Below are the calculated electron affinity, band gap and ionisation energy of 16 films with (110) faces. All values come from revTPSS calculations in VASP 6.6.1. All calculations start from structures relaxed with r2SCAN.

| crystal | crystal structure | film | electron affinity (eV) | band gap (eV) | ionisation energy (eV) |
|---|---|---|---|---|---|
| HfSnO4(110) | I4_1md | 9.7 Å | 5.2 | 2.578 | 7.801 |
| YScInN3(110) | I4mm | 9.4 Å | 2.7 | 0.942 | 3.615 |
| Al7As5P2(110) | – | 14 Å, P at the surface | 4.5 | 0.872 | 5.408 |
| SrMgSe2(110) | P4/mmm | 14.8 Å | 3.2 | 1.259 | 4.451 |
| MgTe2(110) | Pa-3 | 7.4 Å | 3.8 | 1.095 | 4.850 |
| InAs(110) | zinc blende | 8.6 Å | 4.0 | 0.975 | 4.927 |
| LiCl(110) | rock salt | 14.3 Å | 1.3 | 5.527 | 6.791 |
| CdHgS2(110) | Pmn2_1 | 14.6 Å | 4.7 | 1.025 | 5.729 |
| NaNO2(110) | Imm2 | 12.1 Å | 3.0 | 2.728 | 5.753 |
| TaRhO4(110) | I4_1md | 9.5 Å | 5.8 | 0.645 | 6.472 |
| InSb(110) | zinc blende | 9.3 Å | 3.8 | 0.808 | 4.595 |
| CdGeAs2(110) | I-42d | 8.4 Å | 4.3 | 0.683 | 5.025 |
| TiSnS4(110) | Imma | 7.5 Å | 5.5 | 0.742 | 6.207 |
| LiSi2N3(110) | Cmc2_1 | 4.6 Å | 1.8 | 3.412 | 5.179 |
| Ag4WO4(110) | I4/mmm | 9.9 Å | 3.7 | 1.057 | 4.742 |
| Li2SiO3(110) | Cmc2_1 | 4.7 Å | 1.4 | 4.147 | 5.590 |

Of the crystals listed, TaRhO4(110) has the largest electron affinity (5.8 eV) and LiCl(110) the smallest (1.3 eV). The electron affinity and the band gap tend to run in opposite directions: a larger electron affinity usually comes with a smaller band gap. The tendency fails for HfSnO4(110) and YScInN3(110). Although HfSnO4(110) has the larger electron affinity, 5.2 eV against 2.7 eV, its band gap of 2.578 eV is larger than the 0.942 eV of YScInN3(110). CdHgS2(110) is also an exception: its electron affinity is larger than that of InSb(110) (4.7 eV against 3.8 eV), yet its band gap is larger (1.025 eV against 0.808 eV). The 3 crystals that contain lithium have a mean electron affinity of 1.5 eV. For the others, the mean is 4.2 eV.